For 12 films with (101) faces I have computed the surface energy, maximum atomic spin moment and density of states near the Fermi level with PBEsol, using GPAW. The results are collected in the table below.

| crystal | crystal structure | film | surface energy (J/m²) | max. spin moment of an atom (μB) | DOS within 0.2 eV of the Fermi level (states/eV per atom) |
|---|---|---|---|---|---|
| Co2B(101) | I4/mcm | 6.4 Å | 3.142 | 1.3 | 1.23 |
| FePt(101) | P4/mmm | 8.7 Å | 2.118 | 3.0 | 0.92 |
| LaMn2Si2(101) | I4/mmm | 3.7 Å | 2.031 | 2.8 | 0.85 |
| FeNi(101) | P4/mmm | 12.1 Å | 2.530 | 2.7 | 0.81 |
| RbFe2As2(101) | I4/mmm | 7.2 Å | 0.969 | 2.1 | 0.79 |
| LaCo2As2(101) | I4/mmm | 7.5 Å | 1.169 | 0.0 | 0.74 |
| FeSn2(101) | I4/mcm | 10.2 Å | 0.938 | 2.0 | 0.71 |
| SrCo2P2(101) | I4/mmm | 10.6 Å | 1.310 | 0.0 | 0.64 |
| MnSn2(101) | I4/mcm | 8.2 Å | 0.976 | 2.7 | 0.62 |
| CsMn2P2(101) | I4/mmm | 10.9 Å | 0.998 | 2.8 | 0.61 |
| MnPt(101) | P4/mmm | 8.9 Å | 1.700 | 3.8 | 0.60 |
| FeGe2(101) | I4/mcm | 9.4 Å | 1.305 | 1.6 | 0.58 |

I find SrCo2P2(101) and FeGe2(101) almost equal in surface energy (1.310 J/m² and 1.305 J/m²), yet far apart in maximum atomic spin moment (0.0 μB and 1.6 μB). I can see no clear relation between surface energy and maximum atomic spin moment in this table. The mean maximum atomic spin moment is 0.4 μB for the 3 crystals that contain cobalt and 2.6 μB for all the others.